We calculated the band gaps of 13 crystals that contain beryllium with SCAN, using GPAW 26.7.0, and collected the results in this table. These calculations start from structures that were relaxed with r2SCAN beforehand. The mean atomic mass is taken from the formula rather than from the calculations.

| crystal | structure | mean atomic mass (u) | band gap (eV) |
|---|---|---|---|
| ZnBeS2 | P-4m2 | 34.6 | 3.519 |
| Zn2BeTeSe2 | P3m1 | 70.9 | 1.779 |
| BeGeTeC | I2_12_12_1 | 55.3 | 0.000 |
| Zn3BeS4 | P3m1 | 41.7 | 3.150 |
| Be2CdGe2 | P4/nmm | 55.1 | 0.000 |
| BaBe2Sb2 | I4/mmm | 79.8 | 0.000 |
| CaBe2Ge2 | P4/nmm | 40.7 | 0.000 |
| BeS | zinc blende | 20.5 | 3.594 |
| BeCd3S4 | I-42m | 59.3 | 2.058 |
| BaBe2P2 | I4/mmm | 43.5 | 0.422 |
| ZnBeTeS | Cm | 58.5 | 2.052 |
| NaBe2Ge2 | P4/nmm | 37.3 | 0.000 |
| LiBe2Ge2 | P4/nmm | 34.0 | 0.000 |

For the 5 crystals that contain sulfur, the mean band gap comes to 2.875 eV. The remaining crystals average 0.275 eV. Sorting by band gap doesn't bring the mean atomic mass into any clear order here.